Computed formation energy, density of states near the Fermi level and mean nearest-neighbour distance for crystals that contain carbon

Using VASP at the PBEsol level, we calculated the formation energy, density of states near the Fermi level and mean nearest-neighbour distance of 12 crystals that contain carbon. The table summarizes the results.

| crystal | formation energy (eV/atom) | DOS within 0.2 eV of the Fermi level (states/eV per atom) | mean nearest-neighbour distance (Å) |
|---|---|---|---|
| LaRe2SiC (Cmcm) | -0.42 | 0.476 | 2.23 |
| Ge2SnPb5C2 (R3m) | 0.83 | 0.459 | 2.55 |
| NbVC (P4/nmm) | -0.52 | 0.444 | 2.05 |
| Hg4CI4 (I4/mmm) | 0.37 | 0.419 | 2.77 |
| TaWSiC (C2/m) | -0.22 | 0.402 | 2.25 |
| Hf2VC3 (P-3m1) | -0.79 | 0.385 | 2.21 |
| TiNb3WC5 (R3m) | -0.55 | 0.348 | 2.19 |
| Ti2V2WC5 (R-3m) | -0.60 | 0.344 | 2.11 |
| Ti5C2N3 (C2/m) | -1.58 | 0.336 | 2.11 |
| TaW2CN2 (Cm) | -0.67 | 0.304 | 2.18 |
| Ta3CrCN3 (Pm) | -0.96 | 0.163 | 2.14 |
| Sc2CO (P-6m2) | -1.82 | 0.079 | 2.18 |

A higher density of states near the Fermi level mostly goes with a higher formation energy. LaRe2SiC departs from this trend: its density of states near the Fermi level of 0.476 states/eV per atom exceeds the 0.419 states/eV per atom of Hg4CI4, yet its formation energy of -0.42 eV/atom is lower than the 0.37 eV/atom of Hg4CI4.

Averaged over the 3 crystals that contain nitrogen, the formation energy is -1.07 eV/atom. The remaining crystals average -0.41 eV/atom. With 0.83 eV/atom, Ge2SnPb5C2 shows the highest formation energy. Sc2CO shows the lowest, with -1.82 eV/atom.